The table below lists the band gap, electron affinity and ionisation energy of 7 films that contain silicon, calculated with HSE06@PBE in GPAW. The crystal structures were relaxed with PBEsol before these calculations.

| crystal | crystal structure | film | band gap (eV) | electron affinity (eV) | ionisation energy (eV) |
|---|---|---|---|---|---|
| HfSiO4(110) | F-43m | 8.7 Å | 2.52 | 4.6 | 7.16 |
| SiSn(110) | zinc blende | 12.7 Å, H-capped | 1.51 | 3.2 | 4.76 |
| BaTlSiH(11-20) | P3m1 | 9.0 Å | 0.85 | 3.1 | 4.00 |
| ZrSiO4(110) | F-43m | 5.8 Å | 3.05 | 3.6 | 6.68 |
| SiO2(100) | P2_1 | 8.7 Å | 7.05 | 2.6 | 9.64 |
| SnSiO4(100) | Pmn2_1 | 8.9 Å | 2.23 | 5.5 | 7.77 |
| SiGe(100) | C2/c | 9.6 Å, H-capped | 1.68 | 3.3 | 4.96 |

Crystals with a higher ionisation energy mostly have a larger band gap as well. SnSiO4(100) does not fit this tendency. Its ionisation energy is higher than that of ZrSiO4(110) (7.77 eV against 6.68 eV), yet its band gap is smaller (2.23 eV against 3.05 eV). Splitting the table helps here: 4 crystals contain oxygen, with a mean band gap of 3.71 eV, against 1.35 eV for the others. The band gap ranges from 0.85 eV for BaTlSiH(11-20) up to 7.05 eV for SiO2(100).